For this entry we calculated the band gap, elastic constant C11 and mean nearest-neighbour distance of 9 crystals that contain oxygen, using PBEsol as implemented in GPAW 26.7.0. No calculation is needed for the mean atomic mass: it follows from the chemical formula.

```
crystal    structure  band gap (eV)  C11 (GPa)  mean nearest-neighbour distance (Å)  mean atomic mass (u)
K2TaSbO6       Fm-3m           2.71     402.89                                2.151                    48
LuTaO4         I-4m2           2.53     359.39                                2.006                    70
Sr2LuFeO6      Fm-3m           0.21     302.06                                2.070                    50
ScAlIn2O6     P4/mmm           0.00     246.58                                2.032                    40
InPO4       I4_1/amd           3.12     235.44                                1.668                    35
SrCrO2        P4/mmm           0.00     235.36                                2.108                    43
CoO        rock salt           0.00     214.11                                2.089                    37
Ca4P2O        I4/mmm           1.17     148.23                                2.508                    34
TiSiO4         F-43m           4.11     138.42                                1.662                    23
```

Crystals with a higher elastic constant C11 tend to have a higher mean atomic mass as well, though this is a tendency and not a strict rule. Take K2TaSbO6 (elastic constant C11 402.89 GPa, mean atomic mass 48 u) and LuTaO4 (elastic constant C11 359.39 GPa, mean atomic mass 70 u). The first has the higher elastic constant C11, but its mean atomic mass is lower, which goes against the trend.